The table lists 10 point defects in crystals that contain tin with their outward shift of the neighbours, gap between filled and empty levels and maximum shift of a host atom, calculated with PBEsol in VASP 6.6.1.

```
crystal     crystal structure                                                                 defect  mean outward shift of neighbours (Å)  gap between filled and empty levels (eV)  max. shift of a host atom (Å)
Si4GeSnN8                  Pm                      Ge-on-Si antisite (site 1 of 4), cell of 28 atoms                                 0.079                                       2.7                          0.090
SiGe2SnO8                Cmm2                      Sn-on-Ge antisite (site 2 of 2), cell of 24 atoms                                 0.104                                       2.0                          0.126
Si7Sn                   I-42m                                           Sn vacancy, cell of 31 atoms                                 0.697                                       0.7                          0.704
SnSeS                     R3m                      Se-on-Sn antisite (site 2 of 2), cell of 24 atoms                                -0.041                                       0.4                          0.059
Si4SnC5                  P3m1                       Si-on-C antisite (site 2 of 5), cell of 40 atoms                                 0.225                                       0.2                          0.292
SiGe3Sn2N8                 Pm                             Ge vacancy (site 3 of 3), cell of 27 atoms                                 0.013                                       0.2                          0.527
GeSnTe2                P4/mmm                   Te vacancy (next to 2 Ge and 4 Sn), cell of 31 atoms                                -0.154                                       0.0                          0.271
Ti6ZnSn                 P-6m2                             Ti vacancy (site 2 of 2), cell of 23 atoms                                -0.015                                       0.0                          0.091
Mg2SiSnO6                  R3                                    Mg-on-Sn antisite, cell of 40 atoms                                 0.011                                       0.0                          0.121
SiGeSn2                 P-4m2  Ge vacancy, +0.5% biaxial strain in the (001) plane, cell of 31 atoms                                -0.361                                       0.0                          0.449
```

Where the gap between filled and empty levels is larger, the outward shift of the neighbours is mostly larger too. Against the tendency, the outward shift of the neighbours of the Ge-on-Si antisite in Si4GeSnN8 is smaller than that of the Sn vacancy in Si7Sn (0.079 Å against 0.697 Å), although the Ge-on-Si antisite in Si4GeSnN8 has the larger gap between filled and empty levels (2.7 eV against 0.7 eV).